**Computed band gap and effective electron mass of crystals that contain indium**

For 7 crystals that contain indium, the table gives the band gap and effective electron mass. These values come from calculations with r2SCAN+rVV10, carried out in VASP 6.6.1. The crystal structures were relaxed beforehand with LDA. The mean atomic mass in the table is taken from the formula rather than from the calculations.

| crystal | structure | band gap (eV) | electron mass (mₑ) | mean atomic mass (u) |
|---|---|---|---|---|
| Y3AlGaIn3N8 | Cm | 1.6 | 0.20 | 51 |
| AlGa2InSb4 | Ima2 | 0.5 | 0.05 | 96 |
| YSc3InN5 | Cm | 1.1 | 0.39 | 41 |
| In3AsP2 | P6_3mc | 0.9 | 0.07 | 80 |
| In4AsP3 | Amm2 | 0.9 | 0.07 | 78 |
| Y2Sc6AlInN10 | P1 | 0.9 | 0.32 | 36 |
| Sc2AlInN4 | Pmm2 | 1.6 | 0.55 | 36 |

Of all the crystals listed, Sc2AlInN4 has the largest effective electron mass (0.55 mₑ) and AlGa2InSb4 the smallest (0.05 mₑ). As a rule, though not a strict one, the crystals with a higher mean atomic mass are those with a smaller effective electron mass. YSc3InN5 does not fit this tendency: its mean atomic mass is higher than that of Y2Sc6AlInN10 (41 u against 36 u), yet its effective electron mass is larger (0.39 mₑ against 0.32 mₑ). The 3 crystals that contain scandium have a mean effective electron mass of 0.42 mₑ, the others one of 0.10 mₑ.

Whether all of these crystals can be made is not something such calculations reveal. Some of them exist only on paper.